We report here the longitudinal speed of sound and shear modulus of 11 crystals of space group Pm, as calculated at the PET-OMat-S level in UPET.

| crystal | longitudinal speed of sound (km/s) | shear modulus (GPa) |
|---|---|---|
| Zr2HfNbW4Si8 | 5.66 | 89.17 |
| ZnAl2SnN4 | 7.41 | 88.23 |
| Zn6WTeN8 | 5.77 | 65.04 |
| NiPt3Si3Ge | 4.62 | 59.17 |
| Nb3Ni3Si2GeSn | 5.47 | 53.17 |
| HfTi2Ni2Si3 | 5.32 | 48.94 |
| Pd4Ge2SnPb | 3.85 | 33.50 |
| Cu3AgP4Se4 | 4.35 | 22.54 |
| Cd5Te3SeS | 3.28 | 14.07 |
| Al2GaTe2S2 | 3.29 | 14.04 |
| Cs3KAg2As2 | 2.14 | 5.67 |

The shear modulus and the longitudinal speed of sound broadly increase together across the table. This tendency is not without exceptions. Zr2HfNbW4Si8 has a higher shear modulus than ZnAl2SnN4 (89.17 GPa against 88.23 GPa), yet its longitudinal speed of sound is lower (5.66 km/s against 7.41 km/s). At 89.17 GPa, the shear modulus of Zr2HfNbW4Si8 is the highest in the set. The lowest value, 5.67 GPa, belongs to Cs3KAg2As2. The mean shear modulus is 62.61 GPa for the 4 crystals that contain silicon and 34.73 GPa for those that do not.